## Single layers, computed band gap and ionisation energy

For 17 single layers, band gap and ionisation energy were calculated with revPBE, using GPAW 26.7.0. The results are tabulated below. Geometry came from a prior PBEsol relaxation.

```
crystal    band gap (eV)  ionisation energy (eV)
HfSnO4               2.8                    8.08
HfO2                 5.0                    7.94
LiBrO4               3.6                    7.78
BePO3                3.3                    6.34
ZrHfS4               1.1                    6.28
BePS3                2.2                    5.90
GeSnSe4              0.3                    5.63
BiSbTeSe2            1.0                    5.28
BiAsTeSe2            0.8                    5.22
Ga3Te2Se             1.7                    5.03
SnBi2Te4             0.8                    4.95
BePTe3               0.5                    4.93
Sc2SnTe4             0.5                    4.91
CrGeTe3              0.3                    4.76
SnSb2Te4             0.6                    4.70
WGeTe3               0.1                    4.22
CdPb5O6              2.4                    4.19
```

Of all entries, HfO2 shows the largest band gap (5.0 eV) and WGeTe3 the smallest (0.1 eV). Crystals with a larger band gap mostly have a higher ionisation energy as well. Compare CdPb5O6 and GeSnSe4: band gap is 2.4 eV and 0.3 eV, ionisation energy is 4.19 eV and 5.63 eV. So CdPb5O6 has the larger band gap but the lower ionisation energy. For the 5 crystals that contain oxygen, the mean band gap comes to 3.4 eV. The other crystals give 0.8 eV.